# Maximum atomic spin moment and gap between filled and empty levels, computed for point defects in crystals that contain oxygen

Values of maximum atomic spin moment and gap between filled and empty levels for 8 point defects in crystals that contain oxygen are given below. They were computed with the unnamed code using HSEsol. Before the property calculations, each structure was relaxed with PBE.

```
crystal,crystal structure,defect,max. spin moment of an atom (μB),gap between filled and empty levels (eV)
Y2O3,C2/m,"N-doped, cell of 30 atoms",0.74,1.932
LaInCu2O4,C2/m,"6.25% N, +2% biaxial strain in the (001) plane",0.44,1.450
Mg2SiGeO6,R3,"Mg vacancy (site 1 of 2), cell of 39 atoms",0.30,0.238
Ba2SrHf3O9,Cmmm,"N-doped, cell of 30 atoms",0.66,2.263
BaTiO3,R3m,"Ti interstitial, cell of 36 atoms",0.75,0.000
Ce2SiSnO8,I-4m2,"Cu interstitial, cell of 37 atoms",0.48,0.000
MgNiO2,C2/m,"Ni vacancy (site 2 of 2), cell of 23 atoms",1.69,0.673
LuScTa2O8,C2,"Ta vacancy (site 2 of 2), cell of 23 atoms",1.15,0.281
```

The values of gap between filled and empty levels give no clear indication of maximum atomic spin moment here.